## Crystals of space group Pmmn and their calculated densities of states near the Fermi level

This brief covers 8 crystals of space group Pmmn. Their densities of states near the Fermi level, as listed in the table, were calculated with LDA in GPAW. The structures used here are those obtained from an earlier relaxation with r2SCAN. The values of mean atomic mass derive from the composition, not from the calculations.

| crystal | mean atomic mass (u) | DOS within 0.2 eV of the Fermi level (states/eV per atom) |
|---|---|---|
| ScTaZnAs | 92 | 0.472 |
| TiAl2 | 34 | 0.733 |
| TaNi3 | 89 | 0.619 |
| RuB2 | 41 | 0.218 |
| ScTaSnAs | 105 | 0.675 |
| Ni3Mo | 68 | 0.781 |
| NbNi3 | 67 | 0.652 |
| NiSi | 43 | 0.278 |

For these crystals, mean atomic mass and density of states near the Fermi level vary largely independently of one another. The density of states near the Fermi level ranges from 0.218 states/eV per atom for RuB2 to 0.781 states/eV per atom for Ni3Mo.